# Computed volume per atom and density for crystals of space group Fmmm

The table lists the volume per atom and density of 17 crystals of space group Fmmm, calculated with PBE in VASP.

| crystal | volume per atom (Å³) | density (g/cm³) |
|---|---|---|
| WSe2 | 22.8 | 8.30 |
| TeO | 20.4 | 5.85 |
| Rb | 93.7 | 1.51 |
| Cr | 12.0 | 7.18 |
| Ti4Ta | 17.5 | 7.06 |
| Ge2Sn | 22.3 | 6.56 |
| Be2CdS | 17.2 | 3.91 |
| As | 23.2 | 5.36 |
| Ba2Ho3Te | 47.9 | 5.18 |
| Au | 18.9 | 17.32 |
| Br | 45.7 | 2.90 |
| Co | 11.6 | 8.46 |
| Be3H2 | 8.8 | 1.10 |
| NaH4 | 9.3 | 0.97 |
| In | 28.8 | 6.62 |
| KCd2P2 | 24.9 | 4.35 |
| Ba | 63.4 | 3.60 |

The table shows no clear relation between density and volume per atom. The density of a crystal is its mean atomic mass over its volume per atom. For mass in u and volume in Å³, the factor 1.6605 converts the ratio to g/cm³. The highest density in the table belongs to Au (17.32 g/cm³), the lowest density to NaH4 (0.97 g/cm³).

Volumes from PBE tend to be slightly above measured values, which makes the densities slightly too low.